**Films with (11-20) faces that contain tin: work function and mean nearest-neighbour distance**

Here we compare work function and mean nearest-neighbour distance for 13 films with (11-20) faces that contain tin. The values come from calculations with PBEsol, run in VASP.

```
crystal            crystal structure                     film  work function (eV)  mean nearest-neighbour distance (Å)
AgPd2Sn2(11-20)                 P3m1                    4.4 Å               4.627                                 2.70
NiSnSb2(11-20)                   R3m                    4.2 Å               4.597                                 2.51
Cd2SnTeSe2(11-20)              P-3m1                    6.3 Å               4.564                                 2.82
CuAuSn2(11-20)                 P-3m1                    4.2 Å               4.533                                 2.60
Hf2CoAuSn2(11-20)                R3m                    6.6 Å               4.509                                 2.55
CuSn(11-20)                NiAs type                    6.2 Å               4.422                                 2.57
Ag2PdSn(11-20)                  P3m1                    9.2 Å               4.371                                 2.68
Al5Cu7Sn2(11-20)                   –  10 Å, Sn at the surface               4.350                                 2.49
InNiAuSn(11-20)                 P3m1                    4.1 Å               4.330                                 2.54
InAgSn(11-20)                   P3m1                    8.4 Å               4.179                                 2.83
HfSn(11-20)                     R-3m                    6.4 Å               3.600                                 2.93
Li2Hf3Sn5(11-20)                   –   8 Å, Li at the surface               3.562                                 3.02
Zr2SnC(11-20)               P6_3/mmc                    6.7 Å               3.312                                 2.38
```

Compare the two ends. Li2Hf3Sn5(11-20) shows the largest mean nearest-neighbour distance, 3.02 Å. Zr2SnC(11-20) shows the smallest mean nearest-neighbour distance, 2.38 Å. Mean nearest-neighbour distance and work function do not follow each other in any clear way in this set.